This table lists the change in volume per atom and distance to the site's neighbours of 8 point defects in crystals that contain oxygen, as calculated with SevenNet-0 in SevenNet.

```
crystal     crystal structure                      defect  change in volume (%)  mean distance to neighbours (Å)
RhO2                 P4_2/mnm   N-doped, cell of 24 atoms                  0.38                             1.93
CoPtO2                   R-3m                    14.3% Ag                  0.93                             2.05
Ga3InCu4O8               P2/m                      25% Pd                  1.20                             2.00
ZrO2                   Pca2_1   S-doped, cell of 24 atoms                  3.33                             2.46
GeSnO4                P-42_1m  Bi-doped, cell of 24 atoms                  3.58                             2.20
Ba2HfTaO6              P4/mmm  Cl-doped, cell of 30 atoms                  3.67                             2.37
TiGa4O8                  C2/m   S-doped, cell of 26 atoms                  4.05                             2.23
LuYO2F2                   R3m   S-doped, cell of 24 atoms                 10.03                             2.87
```

With 2.87 Å, S-doped LuYO2F2 has the largest distance to the site's neighbours listed, while N-doped RhO2 has the smallest at 1.93 Å. Crystals with a larger distance to the site's neighbours mostly have a larger change in volume per atom as well. Compared with S-doped TiGa4O8, S-doped ZrO2 has the larger distance to the site's neighbours (2.46 Å against 2.23 Å), yet its change in volume per atom, at 3.33 % against 4.05 %, is smaller.